Crystals of four elements: formation energy, mean nearest-neighbour distance and effective hole mass

In this exercise we examine 10 crystals of four elements. The table reports their formation energy, mean nearest-neighbour distance and effective hole mass, each calculated with PBE as implemented in SIESTA 5.4.2.

| crystal | formation energy (eV/atom) | mean nearest-neighbour distance (Å) | hole mass (mₑ) |
|---|---|---|---|
| ZrHf2SiO8 (Cm) | -3.125 | 1.9030 | 3.01 |
| Sb2AsPO10 (C2) | -1.191 | 1.7516 | 2.43 |
| Sc2AlGaO6 (R3) | -2.942 | 1.9771 | 1.66 |
| ScAl2In3N6 (Cm) | -0.743 | 2.0074 | 1.35 |
| Sc4SeS2O3 (C2) | -2.598 | 2.2535 | 0.71 |
| CsLu2AsC (P4mm) | -0.449 | 2.6780 | 0.66 |
| ScAl2InN4 (P3m1) | -1.139 | 1.9858 | 0.57 |
| Mg3HgSeS3 (Pm) | -1.201 | 2.5074 | 0.44 |
| YScAlN3 (P3m1) | -1.675 | 2.2338 | 0.42 |
| Al4SbAs2P (Pm) | -0.416 | 2.4798 | 0.24 |

The largest mean nearest-neighbour distance in the table belongs to CsLu2AsC (2.6780 Å), the smallest to Sb2AsPO10 (1.7516 Å). The mean nearest-neighbour distance and the effective hole mass tend to move in opposite directions: where the mean nearest-neighbour distance is larger, the effective hole mass is mostly smaller. Consider, as a counterexample, CsLu2AsC and YScAlN3. The mean nearest-neighbour distance is 2.6780 Å for CsLu2AsC and 2.2338 Å for YScAlN3, whereas the effective hole mass is 0.66 mₑ and 0.42 mₑ, so the effective hole mass of CsLu2AsC is larger despite its larger mean nearest-neighbour distance. A second exception is found in Sc4SeS2O3 and ScAl2InN4: Sc4SeS2O3 has the larger mean nearest-neighbour distance (2.2535 Å against 1.9858 Å), yet its effective hole mass of 0.71 mₑ is larger than that of ScAl2InN4, which is 0.57 mₑ.